### Crystals that contain silicon compared by density, minimum direct gap and effective electron mass

We use GPAW 26.7.0 to calculate, with PBEsol, the density, minimum direct gap and effective electron mass of 8 crystals that contain silicon. The table collects the results. We cannot tell from such calculations whether every crystal here can be made. A few of them exist only on paper.

```
crystal       structure  density (g/cm³)  minimum direct gap (eV)  electron mass (mₑ)
Zr2HfSiO8          C222            5.678                      3.4               0.837
Si4PbC5             I-4            5.449                      2.3               0.341
CuAgHgSiS4          I-4            5.408                      0.4               0.113
SiGe5              P2_1            5.403                      0.6               0.109
Si6Ge3Sn3N16         P1            4.628                      2.6               0.333
MgZnSi2O6          C2/c            3.648                      4.1               0.442
SiGeSeS3             P1            3.240                      2.1               0.703
SnSiO4             Fmmm            2.536                      2.4               0.519
```

Here the effective electron mass gives no clear guide to the density. The density is highest for Zr2HfSiO8 and lowest for SnSiO4: 5.678 g/cm³ against 2.536 g/cm³.